In this exercise we work with 12 films with (001) faces, whose mean nearest-neighbour distance and surface energy were computed at the PBEsol level in the unnamed plane-wave code.

| crystal | crystal structure | film | mean nearest-neighbour distance (Å) | surface energy (J/m²) |
|---|---|---|---|---|
| LuGaO3(001) | C2/m | 6.0 Å | 1.888 | 1.418 |
| LiCu2F5(001) | Cmcm | 14.6 Å | 1.899 | 0.299 |
| ZrO2(001) | Pnma | 9.7 Å | 1.990 | 0.822 |
| Ti2CrN3(001) | Immm | 13.1 Å | 2.029 | 2.803 |
| CdO(001) | P4_2/mnm | 5.4 Å | 2.134 | 0.997 |
| CoPdSi2(001) | P2_1 | 4.6 Å | 2.324 | 1.201 |
| Th2CeO6(001) | Immm | 17.5 Å | 2.324 | 1.323 |
| NiSn(001) | Pnma | 8.7 Å | 2.520 | 1.201 |
| YGe3(001) | Cmcm | 9.7 Å | 2.600 | 1.138 |
| ThGe2(001) | Cmcm | 7.9 Å | 2.711 | 1.109 |
| GeTe(001) | P4/nmm | 4.4 Å | 2.756 | 0.265 |
| Hf2Cu(001) | I4/mmm | 22.0 Å | 2.787 | 2.751 |

No clear connection between surface energy and mean nearest-neighbour distance can be read from these values. Of all entries, Ti2CrN3(001) shows the highest surface energy (2.803 J/m²), while GeTe(001) shows the lowest (0.265 J/m²). Similar surface energy does not guarantee similar mean nearest-neighbour distance, as Ti2CrN3(001) (2.803 J/m², 2.029 Å) and Hf2Cu(001) (2.751 J/m², 2.787 Å) show.